# Overview of mean nearest-neighbour distance and density of states near the Fermi level in crystals of space group P-3m1

The following 11 crystals of space group P-3m1 were calculated with PBEsol in VASP. The table gives their mean nearest-neighbour distance and density of states near the Fermi level.

```
crystal    mean nearest-neighbour distance (Å)  DOS within 0.2 eV of the Fermi level (states/eV per atom)
Ta2NbSiC2                                2.267                                                       0.50
Al2Ru                                    2.539                                                       0.59
NiCu5                                    2.493                                                       0.44
Ru3Mo2                                   2.658                                                       0.98
Fe3Co2Pd                                 2.420                                                       1.06
Ga3Ni2                                   2.415                                                       0.28
ZnSn2O3                                  2.340                                                       0.16
HfNbAlC                                  2.372                                                       0.31
Rh3Si2                                   2.399                                                       0.24
Cd3P2                                    2.664                                                       0.19
Al6Cu2Pt                                 2.496                                                       0.30
```

At 1.06 states/eV per atom, the density of states near the Fermi level of Fe3Co2Pd is the highest in the set. The density of states near the Fermi level of ZnSn2O3, 0.16 states/eV per atom, is the lowest. Knowing the density of states near the Fermi level of a crystal here says little about its mean nearest-neighbour distance.